**Computed defect formation energy and density of states near the Fermi level of point defects in crystals that contain germanium**

The data cover 9 point defects in crystals that contain germanium. For each one the table gives the defect formation energy and density of states near the Fermi level. We calculated them with r2SCAN, using GPAW 26.7.0.

```
crystal      crystal structure                                                defect  defect formation energy (eV)  DOS within 0.4 eV of the Fermi level (states/eV per atom)
Si4Ge3Sn4C5                 Pm            Sn vacancy (site 1 of 4), cell of 31 atoms                          2.64                                                       0.17
Si4GeC3                   Amm2                     Cu interstitial, cell of 33 atoms                          2.95                                                       0.13
Li2Ga2SiGe               P-4m2                   Ga-on-Si antisite, cell of 24 atoms                         -0.26                                                       0.10
Ge                     diamond                          Ge vacancy, cell of 31 atoms                          3.05                                                       0.20
Si2GeSn                   P3m1                      H interstitial, cell of 33 atoms                          1.16                                                       0.11
NiGe2                 fluorite                   Ge-on-Ni antisite, cell of 24 atoms                          2.64                                                       0.36
GeSb2Te4                  R-3m  Te vacancy (next to 3 Ge and 3 Te), cell of 27 atoms                          0.57                                                       0.45
BaAlGe                   P-6m2                          Ge vacancy, cell of 23 atoms                          2.60                                                       0.55
Pt4SiGe                   C2/m                   Pt-on-Ge antisite, cell of 24 atoms                          2.48                                                       0.38
```

The defect formation energy does not follow the density of states near the Fermi level in any clear way in these data. The defect formation energy is highest for the Ge vacancy in Ge and lowest for the Ga-on-Si antisite in Li2Ga2SiGe. The values are 3.05 eV and -0.26 eV.

The defects are neutral. Their energies are for atoms exchanged with the pure elements.